### The band gaps of crystals with the rock-salt structure

For this exercise, the band gaps of 10 crystals with the rock-salt structure were calculated with HSE06, using PySCF, and collected in the table below. The structures used here had first been relaxed with a different method, PBE. The mean atomic mass needed no calculation of the kind described above, since it followed from the formula alone.

```json
[
  {"crystal": "LiF", "band gap (eV)": 11.014, "mean atomic mass (u)": 13.0},
  {"crystal": "LiCl", "band gap (eV)": 7.539, "mean atomic mass (u)": 21.2},
  {"crystal": "RbCl", "band gap (eV)": 6.059, "mean atomic mass (u)": 60.5},
  {"crystal": "RbI", "band gap (eV)": 4.615, "mean atomic mass (u)": 106.2},
  {"crystal": "SrSe", "band gap (eV)": 3.498, "mean atomic mass (u)": 83.3},
  {"crystal": "TlCl", "band gap (eV)": 3.157, "mean atomic mass (u)": 119.9},
  {"crystal": "BaSe", "band gap (eV)": 2.916, "mean atomic mass (u)": 108.2},
  {"crystal": "TlI", "band gap (eV)": 2.654, "mean atomic mass (u)": 165.6},
  {"crystal": "SrTe", "band gap (eV)": 2.623, "mean atomic mass (u)": 107.6},
  {"crystal": "SnTe", "band gap (eV)": 0.348, "mean atomic mass (u)": 123.2}
]
```

In this set, the band gap ranged from 0.348 eV for SnTe to 11.014 eV for LiF. Crystals with a larger band gap mostly had a lower mean atomic mass, though the tendency was not strict. Comparing TlCl with SrTe gave a counterexample. The band gap of TlCl, 3.157 eV, was larger than that of SrTe, 2.623 eV, whereas its mean atomic mass, 119.9 u, was higher than the 107.6 u found for SrTe.